For each of 9 crystals that contain nickel, the transverse speed of sound, elastic constant C13, volume per atom and maximum zone-centre phonon frequency without LO shift were calculated using PET-OMat-S as implemented in UPET, and the results are collected in the following table.

```
crystal,structure,transverse speed of sound (km/s),C13 (GPa),volume per atom (Å³),"max. phonon at Γ, no LO shift (cm⁻¹)"
NiPdTeSe,P3m1,1.404,86,18.71,191.60
Zr2NiAg,P4/mmm,1.668,98,18.21,170.76
Ti2Al9Ni2Cu2,P3m1,3.626,67,15.66,381.34
NiPd2IrGe2,P-4m2,1.905,131,14.92,269.67
CoNi2RuSi8,P4/mmm,3.086,136,13.65,408.61
FeNiPtMo,P4mm,2.840,178,13.52,243.54
Ni4PdPt2,R3m,2.426,131,13.11,273.64
Ti2FeNiO6,R3,3.615,102,10.64,674.67
ScNi3B2,P6/mmm,4.110,148,10.45,604.33
```

Across the table, the elastic constant C13 is highest for FeNiPtMo (178 GPa) and lowest for Ti2Al9Ni2Cu2 (67 GPa). In most cases, a crystal whose elastic constant C13 is higher has a volume per atom that is smaller. A comparison of CoNi2RuSi8 and Ti2FeNiO6 runs against this tendency. CoNi2RuSi8 has the higher elastic constant C13 of the two (136 GPa against 102 GPa), while its volume per atom (13.65 Å³) is larger than that of Ti2FeNiO6 (10.64 Å³).

It should be borne in mind that these calculations give no indication of whether every crystal listed can be synthesised. Some are known only as hypothetical structures.